Crystals that contain indium: volume per atom and formation energy

The volume per atom and formation energy listed here for 10 crystals that contain indium are calculated values (rSCAN, VASP). The mean atomic mass is taken from the formula, not computed.

| crystal | volume per atom (Å³) | mean atomic mass (u) | formation energy (eV/atom) |
|---|---|---|---|
| AlIn3O4 (Amm2) | 16.74 | 54.4 | -1.857 |
| InN (WC type) | 13.07 | 64.4 | 0.460 |
| InAu4Pd7 (P-43m) | 19.44 | 137.3 | 0.192 |
| In4SbAs3 (P-43m) | 30.17 | 100.7 | -0.329 |
| InN (zinc blende) | 15.60 | 64.4 | -0.112 |
| InNi2Sn (Heusler) | 15.32 | 87.7 | -0.052 |
| CaIn2 (P6_3/mmc) | 27.10 | 89.9 | -0.568 |
| Ga3InN4 (P3m1) | 12.41 | 47.5 | -0.486 |
| ScAl2InN4 (P3m1) | 12.64 | 33.7 | -1.242 |
| YInN2 (P4/mmm) | 13.73 | 57.9 | -0.950 |

The volume per atom is largest for In4SbAs3 (30.17 Å³) and smallest for Ga3InN4 (12.41 Å³). A higher mean atomic mass generally goes with a larger volume per atom here, though not in every case. Not every pair fits. Although the mean atomic mass of InN (WC type) is higher than that of AlIn3O4 (64.4 u, 54.4 u), its volume per atom, 13.07 Å³, is smaller than the 16.74 Å³ of AlIn3O4. Crystals that contain nitrogen (5 in the table) average 13.49 Å³ in volume per atom, while the others average 21.75 Å³.